### Computed density of states near the Fermi level and work function of films that contain arsenic

The following table covers 7 films that contain arsenic and gives their density of states near the Fermi level and work function as calculated with LDA in SIESTA. We relax all structures with PBEsol before these calculations.

| crystal | crystal structure | film | DOS within 0.2 eV of the Fermi level (states/eV per atom) | work function (eV) |
|---|---|---|---|---|
| Pt2SbAs3(001) | – | 11 Å, Sb at the surface | 0.4 | 4.4 |
| Pt2BiAs3(001) | – | 11 Å, Bi at the surface | 0.5 | 4.0 |
| SrNiCuAs2(100) | I-4m2 | 6.2 Å | 0.5 | 3.6 |
| BaPd2As2(100) | I4/mmm | 6.7 Å | 0.5 | 3.7 |
| NiRhAs(100) | P4/nmm | 8.9 Å | 0.6 | 4.9 |
| BaCoNiAs2(100) | I-4m2 | 4.0 Å | 0.8 | 4.4 |
| BaNi2AsP(100) | I4mm | 7.9 Å | 0.8 | 3.7 |

NiRhAs(100) tops the table in work function with 4.9 eV. SrNiCuAs2(100) sits at the bottom with 3.6 eV. Across the table, the work function and the density of states near the Fermi level vary without a clear connection.